### Table of band gaps: crystals of space group I-4

Using Quantum ESPRESSO 7.5, the band gaps of 7 crystals of space group I-4 were calculated with LDA. The results are set out in the table below. The geometries were not relaxed with the method used here but beforehand with r2SCAN. The column for mean atomic mass is included for comparison. It is fixed by the formula rather than obtained from the calculations.

```
crystal,mean atomic mass (u),band gap (eV)
Hf2SiGeO8,48.81,4.527
LiLaZrHfO6,51.16,3.721
NaLaZrHfO6,52.76,3.788
KLaZrHfO6,54.37,3.808
Al2CdSe4,68.89,1.852
Hg2GeSe4,112.81,0.279
Pb9C,187.68,0.000
```

- No crystal in the table exceeds Hf2SiGeO8 in band gap, which reaches 4.527 eV there, and none falls below Pb9C, at 0.000 eV.
- As a rule, though not always, the crystals whose mean atomic mass is higher are those whose band gap is smaller.
- Compare KLaZrHfO6 with LiLaZrHfO6. The mean atomic mass of KLaZrHfO6 is 54.37 u, that of LiLaZrHfO6 51.16 u, and yet the band gap of KLaZrHfO6 (3.808 eV) is larger than that of LiLaZrHfO6 (3.721 eV).
- Averaged over the 4 crystals that contain oxygen, the band gap is 3.961 eV. Over the remaining crystals it is 0.710 eV.
- Along LiLaZrHfO6 3.721 eV, NaLaZrHfO6 3.788 eV, KLaZrHfO6 3.808 eV, where one element moves down its group while the rest stay the same, the band gap increases step by step.

The band gaps obtained with LDA are, in most cases, smaller than the measured ones.